The table below lists the minimum direct gap, ionisation energy and electron affinity of 7 films with (001) faces. I calculated all values with HSE03 in VASP. The atomic positions and cells had been relaxed with r2SCAN before I ran these calculations.

| crystal | crystal structure | film | minimum direct gap (eV) | ionisation energy (eV) | electron affinity (eV) |
|---|---|---|---|---|---|
| GaAs(001) | Pa-3 | 10.6 Å | 1.059 | 5.0 | 4.0 |
| InAs(001) | Pa-3 | 3.8 Å | 2.345 | 5.6 | 3.4 |
| YbTe(001) | rock salt | 9.3 Å | 2.176 | 5.0 | 2.9 |
| NbInO4(001) | P2/c | 7.7 Å | 3.875 | 7.5 | 3.7 |
| AlSiP3(001) | Pnma | 9.1 Å | 0.952 | 5.4 | 4.8 |
| BiVO4(001) | I4_1/a | 5.8 Å | 3.770 | 8.0 | 4.3 |
| Si(001) | Ia-3 | 6.7 Å, H-capped | 1.690 | 4.7 | 3.4 |

I see a general tendency for the minimum direct gap to be larger when the ionisation energy is higher. It is a tendency, not a law. The rule does not hold for AlSiP3(001) compared with Si(001). Its ionisation energy is higher (5.4 eV versus 4.7 eV), but its minimum direct gap is smaller (0.952 eV versus 1.690 eV). The largest minimum direct gap in the table belongs to NbInO4(001), at 3.875 eV, and the smallest to AlSiP3(001), at 0.952 eV.